Computed distance to the site's neighbours, maximum atomic spin moment, gap between filled and empty levels and change in volume per atom of selected point defects in crystals that contain nitrogen

Values of distance to the site's neighbours, maximum atomic spin moment, gap between filled and empty levels and change in volume per atom were computed with PBE in the unnamed plane-wave code for 8 point defects in crystals that contain nitrogen. They are listed below.

```
crystal      crystal structure                      defect  mean distance to neighbours (Å)  max. spin moment of an atom (μB)  gap between filled and empty levels (eV)  change in volume (%)
MgSiN2                    P3m1   C-doped, cell of 36 atoms                           1.7284                             0.316                                     0.000                 0.732
Li2PNO6                    R32                    7.14% Pt                           2.3821                             0.712                                     0.000                 1.717
ScAlIn2N4                P-42m  Hg-doped, cell of 32 atoms                           2.3221                             0.111                                     0.000                 3.147
Si3Ge3N8                    Cc  Sb-doped, cell of 28 atoms                           2.0728                             0.127                                     0.000                 3.498
Sc3AlGa2N6                  Cm   C-doped, cell of 36 atoms                           2.1461                             0.302                                     0.140                -1.003
ZnAl6SiN8                   Pm   C-doped, cell of 32 atoms                           1.9788                             0.311                                     0.375                 0.976
NaGe2N3                 Cmc2_1  Si-doped, cell of 36 atoms                           2.2907                             0.218                                     0.837                 4.097
TaNbAl2N4O2                 P1                     6.25% C                           1.9828                             0.389                                     1.127                 0.956
```

Comparing the distance to the site's neighbours with the gap between filled and empty levels for these crystals gives no clear relation.